Films with (110) faces: density of states near the Fermi level and mean nearest-neighbour distance

The values below are calculated, not measured. They give the density of states near the Fermi level and mean nearest-neighbour distance of 8 films with (110) faces, from PBE runs in VASP.

| crystal | crystal structure | film | DOS within 0.2 eV of the Fermi level (states/eV per atom) | mean nearest-neighbour distance (Å) |
|---|---|---|---|---|
| HfTiCN(110) | P4/mmm | 8.9 Å | 0.2 | 2.1422 |
| WB(110) | I4_1/amd | 5.6 Å | 0.5 | 2.0745 |
| CoNiSi2(110) | Pmc2_1 | 11.0 Å | 0.5 | 2.2543 |
| Nb3Al8(110) | C2/m | 7.1 Å | 0.6 | 2.7041 |
| CoCu2(110) | fluorite | 5.9 Å | 1.1 | 2.3637 |
| Ti3Co2Mo(110) | Fmm2 | 8.6 Å | 1.3 | 2.4287 |
| Ca(110) | fcc | 9.6 Å | 1.4 | 3.8537 |
| AlNi(110) | – | 12 Å, Al at the surface | 0.5 | 2.4744 |

The mean nearest-neighbour distance and the density of states near the Fermi level tend to rise together. A larger mean nearest-neighbour distance usually comes with a higher density of states near the Fermi level. Compare Nb3Al8(110) and Ti3Co2Mo(110): mean nearest-neighbour distance 2.7041 Å and 2.4287 Å, density of states near the Fermi level 0.6 states/eV per atom and 1.3 states/eV per atom. Here the crystal with the larger mean nearest-neighbour distance has the lower density of states near the Fermi level, against the trend. Compare AlNi(110) with CoCu2(110) as well. Their mean nearest-neighbour distances are 2.4744 Å and 2.3637 Å, so the mean nearest-neighbour distance of AlNi(110) is larger. Their densities of states near the Fermi level are 0.5 states/eV per atom and 1.1 states/eV per atom. The density of states near the Fermi level of AlNi(110) is thus lower, which again goes against the trend. Of all crystals here, Ca(110) has the highest density of states near the Fermi level. Its value is 1.4 states/eV per atom. The lowest density of states near the Fermi level belongs to HfTiCN(110), with 0.2 states/eV per atom.